The table lists band gaps for 15 crystals of four elements, calculated with PBE0@PBE in GPAW. The geometries were taken from an earlier relaxation with r2SCAN. The column for mean atomic mass is taken from the formula, not from the calculations.

```
crystal      structure  mean atomic mass (u)  band gap (eV)
ZrSnPb2Se6          Cm                   110          2.037
Ca8Bi3SbO2        Amm2                    79          2.301
Ga6SbAs3P2          Cm                    69          1.519
Ba2ZrHfO6       P4/mmm                    64          5.854
BaCaHf2O6         Amm2                    63          6.266
KHf2AsO6          Amm2                    57          5.781
Ba3SrNb2O9    P6_3/mmc                    55          6.042
Ca6As3Br2Cl       P31m                    55          3.102
Y2TaNbO8            P2                    48          6.326
K2GeSnCl6           Pm                    48          4.668
BaCaZr2O6        I-42m                    46          6.279
SrCaZr2O6       P4/mmm                    41          5.932
Mg2Zn3CdO6        Pmmm                    38          3.290
ZrSi2GeO8           C2                    29          7.273
K2NaAlF6         Fm-3m                    24         10.311
```

- K2NaAlF6 tops the table in band gap with 10.311 eV, while Ga6SbAs3P2 comes last with 1.519 eV.
- Crystals with a larger band gap mostly have a lower mean atomic mass.
- An exception appears with BaCaHf2O6 (band gap 6.266 eV, mean atomic mass 63 u) and Mg2Zn3CdO6 (band gap 3.290 eV, mean atomic mass 38 u): the crystal with the larger band gap, BaCaHf2O6, has the higher mean atomic mass.
- A mean band gap of 6.920 eV holds for the 3 crystals that contain potassium, compared with 4.685 eV for the others.